# Comparing crystals that contain carbon by shear modulus, density and volume per atom

Here are 12 crystals that contain carbon with their shear modulus, density and volume per atom. Every value comes from a SevenNet-l3i5 calculation run in SevenNet 0.13.0.

```
crystal             shear modulus (GPa)  density (g/cm³)  volume per atom (Å³)
SrNb2C2 (P2/m)                     20.3             5.51                 17.94
Ru4GeC3 (R3m)                      20.5             8.00                 13.31
Si2Ge2PbC (Imm2)                   21.9             5.67                 20.52
Si6SnC (P-42m)                     36.1             3.26                 19.04
TiC2O6 (C2)                        37.2             3.03                 10.21
Zr3Ti3In2C2 (Pmmm)                 55.7             6.50                 17.13
Zr5Al2C3 (R-3m)                    73.2             5.44                 16.68
Hf4Ti4C5 (C2/m)                    79.5             8.80                 14.01
TaNb2CN2 (I4mm)                   107.3            10.09                 11.15
TaVMoC3 (P3m1)                    112.0             9.79                 10.29
TaNbVC3 (I4mm)                    164.6             9.30                 10.73
TiTa2NbC4 (Cm)                    173.6            10.36                 11.04
```

Crystals with a higher shear modulus tend to have a higher density as well, though not in every case. Not every crystal fits. Zr5Al2C3 has a shear modulus of 73.2 GPa and Ru4GeC3 one of 20.5 GPa, so the shear modulus of Zr5Al2C3 is higher. Yet the density of Zr5Al2C3 is lower: 5.44 g/cm³ against 8.00 g/cm³. Split the table in two. The 4 crystals that contain tantalum average 139.4 GPa in shear modulus, the others 43.1 GPa.